### Comparing density, Fermi velocity and density of states near the Fermi level across crystals that contain gold

In this example we look at 9 crystals that contain gold. For each of them the table gives the density, Fermi velocity and density of states near the Fermi level, all calculated with optB88-vdW using SIESTA 5.4.2.

| crystal | structure | density (g/cm³) | mean Fermi velocity (×10⁵ m/s) | DOS within 0.2 eV of the Fermi level (states/eV per atom) |
|---|---|---|---|---|
| Al2Au | antifluorite | 7.29 | 11.041 | 0.311 |
| AgAu2Pd | F-43m | 14.58 | 9.369 | 0.288 |
| Li2AuSn | F-43m | 7.73 | 10.247 | 0.262 |
| BeAu2 | I4/mmm | 15.35 | 11.192 | 0.245 |
| TiAlAu2 | Heusler | 11.57 | 4.171 | 0.565 |
| LiMgAuSn | F-43m | 7.60 | 8.543 | 0.193 |
| Ag2AuRu | Pmm2 | 12.72 | 3.437 | 0.774 |
| Ni2AuSn | Heusler | 11.95 | 6.251 | 0.567 |
| AuO2 | Fmmm | 8.06 | 2.186 | 0.935 |

Reading down the column, we find that the density of states near the Fermi level is highest for AuO2, at 0.935 states/eV per atom, and lowest for LiMgAuSn, at 0.193 states/eV per atom. The Fermi velocity and the density of states near the Fermi level generally move in opposite directions here: where the Fermi velocity is higher, the density of states near the Fermi level is usually lower. An exception can be found in Al2Au and LiMgAuSn. With 11.041 ×10⁵ m/s, Al2Au has a higher Fermi velocity than LiMgAuSn with 8.543 ×10⁵ m/s, yet its density of states near the Fermi level (0.311 states/eV per atom) is higher than the density of states near the Fermi level of LiMgAuSn (0.193 states/eV per atom).